For each of 17 crystals of four elements, the table gives the minimum direct gap and mean nearest-neighbour distance, computed with PBEsol using the VASP code.

```
crystal       structure  minimum direct gap (eV)  mean nearest-neighbour distance (Å)
ZrHf2TiO8         P-4m2                     2.32                                 2.02
CaSn2PbO6          P4mm                     2.13                                 2.12
KAl2AgF8           Cmmm                     3.22                                 1.96
Na2TaNbO6        P4/mmm                     2.00                                 2.13
MgPb2Se2S          Immm                     1.02                                 2.79
CsLiNb2O6           R32                     1.49                                 2.17
LuAgSeO          I4_1md                     2.01                                 2.29
TiGeN2O              Cc                     2.69                                 1.80
Sc3GaIn2N6         C2/m                     2.12                                 2.22
Sr3NbAlO7          I4mm                     0.67                                 2.07
Ca2ZnMoO6          I4/m                     2.17                                 2.02
AlCuSn2P4           I-4                     0.66                                 2.34
YAgSO              Pmm2                     1.05                                 2.29
CaZr2PbO6           R3m                     3.88                                 2.10
Mg4Te2SeS           R3m                     1.49                                 2.60
Zr2Pb4Sb2O13       Imm2                     2.07                                 2.08
GaBSbP             P3m1                     0.81                                 2.15
```

On the whole, crystals with a larger minimum direct gap have a smaller mean nearest-neighbour distance, though the rule is not strict. The comparison of LuAgSeO with Sr3NbAlO7 goes against the trend. With 2.01 eV to 0.67 eV, LuAgSeO has the larger minimum direct gap, but with 2.29 Å to 2.07 Å, its mean nearest-neighbour distance is the larger of the two. For mean nearest-neighbour distance, MgPb2Se2S sits at the upper end of the table with 2.79 Å and TiGeN2O at the lower end with 1.80 Å.